For 9 zinc-doped crystals that contain platinum we tabulate the density of states near the Fermi level and substitution energy. These are computed results, obtained with PBE using VASP 6.6.1.

\begin{tabular}{lrrrr}
\hline
crystal & crystal structure & defect & DOS within 0.4 eV of the Fermi level (states/eV per atom) & substitution energy (eV) \\
\hline
Mg2Pt & antifluorite & Zn-doped, cell of 24 atoms & 0.306 & 0.3 \\
Pt2MoSi3 & Pmc2\_1 & Zn-doped, cell of 24 atoms & 0.263 & 2.1 \\
NiCu6Pt & P4/mmm & Zn-doped, cell of 32 atoms & 0.406 & -0.5 \\
TiPt & Pmma & Zn-doped, cell of 32 atoms & 1.021 & 1.3 \\
Pt2Si3 & P6\_3/mmc & Zn-doped, cell of 30 atoms & 0.302 & 2.2 \\
Ni3PtSi2Ge2 & Amm2 & Zn-doped, cell of 32 atoms & 0.370 & 1.8 \\
Co2PdPtSi2 & P-4m2 & Zn-doped, cell of 24 atoms & 0.427 & 0.6 \\
Ni3Pt2 & C2/m & Zn-doped, cell of 30 atoms & 1.416 & -0.7 \\
CaPt2 & cubic Laves & Zn-doped, cell of 24 atoms & 0.567 & 0.3 \\
\hline
\end{tabular}

There is a tendency, rather than a strict rule, for a higher substitution energy to accompany a lower density of states near the Fermi level. One case running against this is Zn-doped TiPt, whose substitution energy (1.3 eV) exceeds that of Zn-doped NiCu6Pt (-0.5 eV) while its density of states near the Fermi level (1.021 states/eV per atom) is higher than that of Zn-doped NiCu6Pt (0.406 states/eV per atom).